For each of 10 films with (10-10) faces, the table gives ionisation energy, minimum direct gap and electron affinity. The values come from calculations with PBEsol, carried out in GPAW 26.7.0.

```
crystal               crystal structure                    film  ionisation energy (eV)  minimum direct gap (eV)  electron affinity (eV)
K2GeF6(10-10)                     P-3m1                  19.5 Å                   7.351                      6.0                   1.382
BaCl2(10-10)                      P-62m                   6.9 Å                   7.529                      5.2                   2.316
AlAs(10-10)                    wurtzite                   3.5 Å                   5.642                      2.4                   3.229
C(10-10)                       P6_3/mmc        10.8 Å, H-capped                   2.920                      2.1                   0.860
Zn3S2O(10-10)                         –  10 Å, O at the surface                   5.670                      1.7                   4.003
CdPb2SeS2(10-10)                  P-3m1                  10.7 Å                   4.970                      0.8                   4.426
SiGe(10-10)                    wurtzite        16.9 Å, H-capped                   4.260                      0.5                   3.718
Cd3Hg3TeSe2S3(10-10)               P31m                  19.3 Å                   5.433                      0.4                   4.990
Sc2InN3(10-10)                    P-3m1                   8.4 Å                   3.717                      0.3                   3.456
HgSe(10-10)                    wurtzite                  11.3 Å                   5.280                      0.3                   4.969
```

The table shows a tendency for the minimum direct gap to be smaller in crystals whose electron affinity is larger. The tendency does not hold in every case. Compare CdPb2SeS2(10-10) and Sc2InN3(10-10): the former has the larger electron affinity (4.426 eV against 3.456 eV), but its minimum direct gap is larger (0.8 eV against 0.3 eV).